**Calculated net spin moment per atom, work function and density of states near the Fermi level of films that contain titanium**

We report the net spin moment per atom, work function and density of states near the Fermi level of 15 films that contain titanium, calculated at the PBEsol level with VASP.

| crystal | crystal structure | film | net moment per atom (μB) | work function (eV) | DOS within 0.2 eV of the Fermi level (states/eV per atom) |
|---|---|---|---|---|---|
| Ba2TiMnSe5S(10-10) | – | 12 Å, S at the surface | 0.281 | 4.035 | 0.27 |
| Ba2TiMnSe6(10-10) | – | 12 Å, Se at the surface | 0.281 | 4.077 | 0.31 |
| Sc2TiN3(110) | – | 10 Å, Ti at the surface | 0.085 | 3.684 | 0.40 |
| TiSbO3(11-20) | R3m | 8.5 Å | 0.174 | 3.269 | 0.50 |
| Ti2Cr2Sb3P(10-10) | – | 14 Å, P at the surface | 0.578 | 4.606 | 0.63 |
| Zr2Ti3V10C10(11-20) | – | 7 Å, Zr at the surface | 0.114 | 3.436 | 0.68 |
| Hf3TiTa2Si4(100) | – | 14 Å, Ti at the surface | 0.035 | 4.184 | 0.74 |
| TiCu2Au(110) | P4/mmm | 6.7 Å | 0.160 | 4.526 | 0.88 |
| Ti20Al9Ga6(0001) | – | 11 Å, Ga at the surface | 0.063 | 4.326 | 0.95 |
| TiTaAl3Co(010) | Amm2 | 5.6 Å | 0.072 | 4.089 | 0.98 |
| TiFe2Sn(110) | Heusler | 8.4 Å | 0.280 | 4.397 | 1.00 |
| Ti5Al3Cu2(110) | – | 10 Å, Cu at the surface | 0.279 | 3.638 | 1.10 |
| Zr5Ti3V2(100) | – | 8 Å, V at the surface | 0.341 | 3.475 | 1.22 |
| TiVSi(001) | – | 7 Å, V at the surface | 0.228 | 4.416 | 1.25 |
| ZrTi(111) | – | 10 Å, Ti at the surface | 0.524 | 3.939 | 1.61 |

Across the set, net spin moment per atom spans 0.035 μB (Hf3TiTa2Si4(100)) to 0.578 μB (Ti2Cr2Sb3P(10-10)). Across these crystals, density of states near the Fermi level does not follow net spin moment per atom in any evident way. With a net spin moment per atom of 0.281 μB, Ba2TiMnSe5S(10-10) is close to Ti5Al3Cu2(110) (0.279 μB). Their densities of states near the Fermi level, however, are 0.27 states/eV per atom and 1.10 states/eV per atom.